Density of states near the Fermi level and work function for films with (100) faces

Below are 11 films with (100) faces with their density of states near the Fermi level and work function. Each value was computed in CP2K 2026.2 at the PBE level. Relaxation of the structures preceded these runs and used PBEsol.

| crystal | crystal structure | film | DOS within 0.2 eV of the Fermi level (states/eV per atom) | work function (eV) |
|---|---|---|---|---|
| Ti2N(100) | rutile | 7.4 Å | 1.16 | 3.0 |
| NbW(100) | Cmmm | 8.0 Å | 0.98 | 3.8 |
| NbAl2Ru(100) | I-4m2 | 3.9 Å | 0.94 | 3.9 |
| TiRuMo2N2(100) | Imm2 | 6.3 Å | 0.65 | 4.1 |
| CaZnNiP2(100) | I-4m2 | 3.9 Å | 0.70 | 4.3 |
| ScCo2Si2(100) | I4/mmm | 7.5 Å | 0.68 | 4.5 |
| HfNiSi2(100) | Pmn2_1 | 3.8 Å | 0.40 | 4.5 |
| Cu2As(100) | P4/nmm | 5.6 Å | 0.50 | 4.7 |
| WSiGe(100) | P4/nmm | 9.8 Å | 0.55 | 4.7 |
| NiSi(100) | Pnma | 7.7 Å | 0.58 | 4.8 |
| CoNiSi4(100) | C2/m | 12.3 Å | 0.26 | 4.9 |

The density of states near the Fermi level spans from 0.26 states/eV per atom for CoNiSi4(100) to 1.16 states/eV per atom for Ti2N(100). In most cases, where the density of states near the Fermi level is higher, the work function is smaller. NiSi(100) goes against this. Its density of states near the Fermi level is higher than that of HfNiSi2(100) (0.58 states/eV per atom against 0.40 states/eV per atom). Yet its work function is larger (4.8 eV against 4.5 eV). Among the 5 crystals that contain silicon, the mean density of states near the Fermi level is 0.49 states/eV per atom. Among the others it is 0.82 states/eV per atom.